Calculated degree of spin polarisation near the Fermi level, maximum atomic spin moment and formation energy of crystals of space group Pm

Below, 13 crystals of space group Pm are listed together with their degree of spin polarisation near the Fermi level, maximum atomic spin moment and formation energy, which were obtained from PBEsol calculations in VASP 6.6.1. It should be kept in mind that the mean atomic mass is given by the formula alone.

| crystal | degree of spin polarisation (%) | max. spin moment of an atom (μB) | formation energy (eV/atom) | mean atomic mass (u) |
|---|---|---|---|---|
| VGeN2F2 | 84 | 0.965 | -1.29 | 31.60 |
| Mn3CoB4 | 19 | 1.796 | -0.51 | 33.37 |
| Fe2NiPdB4 | 23 | 0.465 | -0.29 | 40.01 |
| MnRhB2P2 | 16 | 1.633 | -0.17 | 40.24 |
| Al2CoNi | 13 | 0.493 | -0.33 | 42.90 |
| HfVN2F2 | 100 | 1.023 | -2.05 | 49.24 |
| FePd3B4 | 13 | 1.067 | -0.14 | 52.29 |
| Fe3Co4Pd | 63 | 2.649 | 0.06 | 63.71 |
| Fe4CoPd | 39 | 2.684 | 0.06 | 64.79 |
| Mn3WAs2P2 | 22 | 2.023 | -0.41 | 70.06 |
| CoCu4Ag | 50 | 1.389 | 0.16 | 70.16 |
| CoRu | 10 | 1.392 | 0.17 | 80.00 |
| Fe3Pt5 | 28 | 2.957 | -0.10 | 142.87 |

Of all entries, HfVN2F2 has the highest degree of spin polarisation near the Fermi level, at 100 %, while CoRu has the lowest, at 10 %. No clear relation between the degree of spin polarisation near the Fermi level and the formation energy is seen in this table. The 4 crystals that contain boron have a mean degree of spin polarisation near the Fermi level of 18 %. For the others, the mean is 45 %.